### Computed density of states near the Fermi level and work function for films that contain titanium

I computed the density of states near the Fermi level and work function of 13 films that contain titanium at the PBE level with VASP, and the table below summarizes the values. The structures used here are those obtained from an earlier relaxation with LDA.

| crystal | crystal structure | film | DOS within 0.2 eV of the Fermi level (states/eV per atom) | work function (eV) |
|---|---|---|---|---|
| TiB(001) | Pnma | 9.0 Å | 0.72 | 3.7 |
| TiMo(100) | Cmmm | 10.9 Å | 1.25 | 3.7 |
| Ti2Ta5W7(100) | – | 11 Å, Ti at the surface | 1.07 | 3.8 |
| Ti2Ag(110) | I4/mmm | 8.1 Å | 1.43 | 3.9 |
| TiTaSi2(100) | Cmmm | 10.5 Å | 0.63 | 4.1 |
| TiSi(001) | Pnma | 9.8 Å | 0.82 | 4.1 |
| TiTaAl4(010) | Amm2 | 5.8 Å | 0.60 | 4.3 |
| Hf2Ti7(010) | Amm2 | 20.4 Å | 1.22 | 4.3 |
| TiSi2(001) | Cmcm | 10.6 Å | 0.32 | 4.4 |
| TiCoNiSi6(100) | I4mm | 7.2 Å | 0.41 | 4.7 |
| Ti3Se2O4(001) | – | 9 Å, Se at the surface | 0.46 | 5.3 |
| Ti3Ir3Se2O10(100) | – | 10 Å, Se at the surface | 0.60 | 5.8 |
| Ti3Ir3S2O10(100) | – | 10 Å, S at the surface | 0.61 | 6.2 |

Averaged over the 3 crystals that contain oxygen, the work function is 5.8 eV. For the remaining crystals, the mean is 4.1 eV. Looking at the work functions and densities of states near the Fermi level together, a larger work function is mostly accompanied by a lower density of states near the Fermi level. This does not hold for Ti3Ir3S2O10(100) and TiSi2(001). Although the work function of Ti3Ir3S2O10(100) is larger (6.2 eV compared with 4.4 eV), its density of states near the Fermi level of 0.61 states/eV per atom is higher than the 0.32 states/eV per atom of TiSi2(001).